**Computed lattice parameter a and lattice parameter b in crystals of space group P2/m**

For 8 crystals of space group P2/m, we collect here the lattice parameter a and lattice parameter b as obtained from CHGNet 0.3.0+D3(BJ) calculations carried out in the chgnet package. The column for mean atomic mass is derived from the chemical formula rather than from the calculations.

```
crystal,a (Å),mean atomic mass (u),b (Å)
HfTiS4,5.67,59.1,3.484
ZrSnS4,5.67,56.4,3.660
ZrHfMo2O8,6.18,49.1,3.570
HfGe3O8,4.56,43.7,2.987
Ge3SnO8,4.52,38.7,2.989
MgZnCl4,6.27,38.6,3.611
TiGe3O8,4.49,32.8,2.906
SiGe3O8,4.38,31.2,2.851
```

On the whole, the lattice parameter b is larger where the lattice parameter a is larger, although the trend is not strict. Among the departures from this tendency is ZrHfMo2O8. Its lattice parameter a of 6.18 Å exceeds the 5.67 Å of ZrSnS4, whereas its lattice parameter b (3.570 Å) is smaller than the 3.660 Å found for ZrSnS4. The mean lattice parameter b is 2.933 Å among the 4 crystals that contain germanium and 3.581 Å among the remaining ones.